**Computed densities of states near the Fermi level for crystals that contain germanium**

The table below lists the densities of states near the Fermi level of 19 crystals that contain germanium, calculated with HSE06 in the unnamed code. The calculations were performed on crystal structures that had first been relaxed with r2SCAN. It should be kept in mind that the mean atomic mass follows from the formula and is therefore not an outcome of the calculations.

| crystal | mean atomic mass (u) | DOS within 0.2 eV of the Fermi level (states/eV per atom) |
|---|---|---|
| Ge3C (P-3m1) | 57 | 0.05 |
| Sc2GeTe (R-3m) | 73 | 0.10 |
| TiRuGe (P-62m) | 74 | 0.42 |
| Si6GeC (R3m) | 32 | 0.02 |
| TiVGe (P4/nmm) | 57 | 0.45 |
| BaAg2Ge2 (I4/mmm) | 100 | 0.32 |
| Cu3Ge (P6_3/mmc) | 66 | 0.22 |
| BaCuGe3 (I4mm) | 84 | 0.17 |
| Ti4InGeC2 (P-6m2) | 50 | 0.30 |
| Ta2Si3Ge (Amm2) | 86 | 0.25 |
| HfTaV2Ge2 (P4mm) | 101 | 0.27 |
| WGe2 (I4/mmm) | 110 | 0.11 |
| V2GeC (C2/m) | 47 | 0.60 |
| TaW2Ge6 (C222) | 109 | 0.27 |
| SiGe3Sn2 (P3m1) | 81 | 0.02 |
| Si3Ge4Pb (R3m) | 73 | 0.09 |
| Ni3Ge (Cu3Au type) | 62 | 0.36 |
| TaGe (Cmcm) | 127 | 0.45 |
| TiNiGe (P-62m) | 60 | 0.35 |

No clear connection between the mean atomic mass and the density of states near the Fermi level can be discerned in these data. The 3 crystals that contain vanadium have a mean density of states near the Fermi level of 0.44 states/eV per atom, against 0.22 states/eV per atom for the remaining crystals. A similar mean atomic mass, 74 u for TiRuGe and 73 u for Si3Ge4Pb, does not imply a similar density of states near the Fermi level: the values are 0.42 states/eV per atom and 0.09 states/eV per atom.